### Computed mean nearest-neighbour distance, formation energy, density of states near the Fermi level and density for crystals that contain hafnium

This table gathers 7 crystals that contain hafnium and gives the mean nearest-neighbour distance, formation energy, density of states near the Fermi level and density of each, as PBE predicts them in VASP. Calculations with PBE usually give slightly larger volumes than measurement, and correspondingly slightly lower densities.

```
crystal    structure  mean nearest-neighbour distance (Å)  formation energy (eV/atom)  DOS within 0.2 eV of the Fermi level (states/eV per atom)  density (g/cm³)
HfNbW2Si4       Pmm2                                 2.59                     -0.2104                                                       0.40              9.8
HfTiSi3Ge         C2                                 2.62                     -0.4683                                                       0.35              6.8
Hf4AlInC2      P-6m2                                 2.47                     -0.7420                                                       0.27             10.6
Hf2NbN2          R3m                                 2.24                     -1.3463                                                       0.37             11.8
ZrHfNb2N4      P-6m2                                 2.24                     -1.3540                                                       0.40              9.3
Hf3N2            R3m                                 2.25                     -1.3838                                                       0.60             13.4
HfTi4N5         I4/m                                 2.11                     -1.7263                                                       0.43              7.2
```

The mean nearest-neighbour distance ranges from 2.11 Å for HfTi4N5 up to 2.62 Å for HfTiSi3Ge. Crystals with a higher formation energy mostly have a larger mean nearest-neighbour distance as well. With a formation energy of -1.3463 eV/atom, Hf2NbN2 outranks Hf3N2 at -1.3838 eV/atom. Its mean nearest-neighbour distance, however, comes out smaller: 2.24 Å for Hf2NbN2 against 2.25 Å for Hf3N2.